Listed below are the work function and density of states near the Fermi level of 15 films with (110) faces, as calculated with vdW-DF-C09 in SIESTA 5.4.2. The geometries used here had been obtained beforehand by relaxation with PBEsol.

| crystal | crystal structure | film | work function (eV) | DOS within 0.2 eV of the Fermi level (states/eV per atom) |
|---|---|---|---|---|
| Pd(110) | fcc | 5.5 Å | 5.025 | 2.232 |
| TiSi2(110) | Fddd | 8.2 Å | 3.899 | 0.552 |
| TaC(110) | rock salt | 7.9 Å | 3.943 | 0.454 |
| Al2CoAg(110) | P4/mmm | 8.1 Å | 4.624 | 0.483 |
| Zn2NiCu(110) | Pmmm | 6.3 Å | 4.499 | 0.455 |
| MoSiGe(110) | I4mm | 4.6 Å | 4.253 | 0.716 |
| W5Mo2(110) | C2/m | 4.3 Å | 4.223 | 1.033 |
| CoPtSiGe(110) | P4mm | 9.3 Å | 4.971 | 0.669 |
| AlNi(110) | – | 14 Å, Al at the surface | 4.682 | 0.492 |
| VPtSi(110) | – | 8 Å, Si at the surface | 4.452 | 0.874 |
| TiMoN(110) | I4_1md | 4.4 Å | 3.376 | 1.008 |
| NbV2Pt2Si(110) | – | 8 Å, Nb at the surface | 3.989 | 1.104 |
| Al5Ni7Pt2(110) | – | 14 Å, Pt at the surface | 5.077 | 0.552 |
| ZrV2Pt2Si(110) | – | 8 Å, Zr at the surface | 3.344 | 0.705 |
| Al5Ni7Ge2(110) | – | 14 Å, Ge at the surface | 4.675 | 0.431 |

The largest work function in the table is found for Al5Ni7Pt2(110) (5.077 eV), and the smallest work function for ZrV2Pt2Si(110) (3.344 eV). For the crystals considered here, density of states near the Fermi level and work function vary largely independently of each other. A similar density of states near the Fermi level does not imply a similar work function, as shown by MoSiGe(110) (0.716 states/eV per atom, 4.253 eV) and ZrV2Pt2Si(110) (0.705 states/eV per atom, 3.344 eV).